The following values are calculated, not measured: lattice parameter a and density for 8 crystals with the fcc structure, obtained with r2SCAN in VASP.

| crystal | a (Å) | density (g/cm³) |
|---|---|---|
| Y | 5.1131 | 4.44 |
| Mg | 4.4847 | 1.79 |
| Rb | 7.2651 | 1.48 |
| Ag | 4.1043 | 10.37 |
| Yb | 5.1802 | 8.30 |
| K | 6.7546 | 0.85 |
| Rh | 3.8048 | 12.41 |
| Ru | 3.7901 | 12.33 |

As a rule, though not without exceptions, a larger lattice parameter a goes together with a lower density in this table. One departure from the trend: Yb has a larger lattice parameter a than Mg (5.1802 Å versus 4.4847 Å), while its density is higher (8.30 g/cm³ versus 1.79 g/cm³). The largest lattice parameter a in the table belongs to Rb (7.2651 Å), and the smallest to Ru (3.7901 Å).